We calculated the mean nearest-neighbour distance, energy above the bulk and minimum direct gap for 16 sheets that contain bromine with PBE+D3(BJ) in GPAW. The results are given in the table.

```
crystal             form  mean nearest-neighbour distance (Å)  energy above the bulk (J/m²)  minimum direct gap (eV)
ZnGeBr6         5 layers                                2.525                           0.2                     1.30
MoTe4Br     single layer                                2.772                           0.4                     1.05
PtPBr           3 layers                                2.483                           0.4                     1.41
MgIBr       single layer                                2.777                           0.2                     3.57
Bi2I5Br     single layer                                3.022                           0.2                     2.64
SbBr3           2 layers                                2.826                           0.2                     2.41
Bi4BrCl3O4      2 layers                                2.578                           0.4                     2.53
Sb2IBrO2        2 layers                                2.583                           0.3                     1.72
PtAsBr          2 layers                                2.549                           0.5                     1.27
Pt2PBr          2 layers                                2.458                           0.6                     0.73
BiSbBr6         2 layers                                2.836                           0.2                     2.47
NbSe2Br2        2 layers                                2.543                           0.3                     0.96
MoAsBr      single layer                                2.585                           0.7                     0.74
MgZnBr4         2 layers                                2.640                           0.2                     3.55
ScNbP2Br2       3 layers                                2.509                           0.4                     0.89
Ta2PdBr3N3  single layer                                2.144                           0.4                     0.97
```

When the crystals were compared by minimum direct gap and by energy above the bulk, a larger minimum direct gap was mostly matched by a lower energy above the bulk. For Bi4BrCl3O4 compared with ZnGeBr6, the tendency was reversed. The minimum direct gap was 2.53 eV against 1.30 eV, while the energy above the bulk was 0.4 J/m² against 0.2 J/m², so Bi4BrCl3O4 had the larger minimum direct gap and still the higher energy above the bulk.

We also recorded an exception for PtPBr against NbSe2Br2. With minimum direct gap values of 1.41 eV and 0.96 eV, PtPBr was the one with the larger minimum direct gap, but its energy above the bulk (0.4 J/m²) was higher than that of NbSe2Br2 (0.3 J/m²). The largest minimum direct gap in the table belonged to MgIBr, at 3.57 eV, while Pt2PBr had the smallest minimum direct gap, at 0.73 eV.